# Crystals with the half-Heusler structure, calculated elastic constant C11, elastic constant C12 and lattice parameter a

Below are elastic constant C11, elastic constant C12 and lattice parameter a of 12 crystals with the half-Heusler structure. We calculated them with MACE 0.3.16 at the MACE-MPA-0 level.

```
crystal  C11 (GPa)  C12 (GPa)  a (Å)
RuMoSi       295.8     190.13   5.84
HfNiSi       255.1     116.26   5.77
ZrNiGe       238.9     110.88   5.90
HfNiGe       235.6     109.31   5.86
ScNiP        214.8     100.45   5.65
GdNiBi       177.3      51.34   6.54
ZnAlCo       146.9      90.47   5.65
KCuO         107.5      14.16   5.92
NiSnC         96.7     121.57   5.54
TiAlMo        93.2      78.45   6.08
ZnGaAu        73.7      69.31   6.14
AlAgGe        63.0      63.44   6.20
```

- GdNiBi has the largest lattice parameter a here (6.54 Å). NiSnC has the smallest (5.54 Å).
- The elastic constant C12 and the lattice parameter a tend to move in opposite directions.
- An example against the trend: ZrNiGe has an elastic constant C12 of 110.88 GPa, ZnAlCo one of 90.47 GPa. The lattice parameter a of ZrNiGe is 5.90 Å, which is larger than 5.65 Å for ZnAlCo.